Table of entropy at 298 K, Grüneisen parameter and density for crystals that contain antimony

Calculated data: entropy at 298 K, Grüneisen parameter and density of 7 crystals that contain antimony. Method: PBEsol. Program: Quantum ESPRESSO.

| crystal | entropy at 298 K (J/(K·mol of atoms)) | Grüneisen parameter at 300 K | density (g/cm³) |
|---|---|---|---|
| Na3Sb (P6_3/mmc) | 43 | 1.169 | 2.7 |
| Al4SbP3 (P-43m) | 24 | 0.496 | 3.0 |
| LiBeSb (P4/nmm) | 28 | 1.352 | 4.4 |
| BaMg2SbAs (C2/m) | 37 | 1.260 | 4.4 |
| YSb (rock salt) | 39 | 1.505 | 6.1 |
| Li2PtSb (F-43m) | 32 | 1.866 | 8.9 |
| PdSb (NiAs type) | 42 | 2.103 | 9.4 |

The highest density is that of PdSb, at 9.4 g/cm³. The lowest density is that of Na3Sb, at 2.7 g/cm³. Grüneisen parameter and density tend to rise together. Where the Grüneisen parameter is larger, the density is mostly higher. An example that breaks the trend is Na3Sb, whose Grüneisen parameter of 1.169 is larger than the 0.496 of Al4SbP3, but whose density of 2.7 g/cm³ is lower than the 3.0 g/cm³ of Al4SbP3.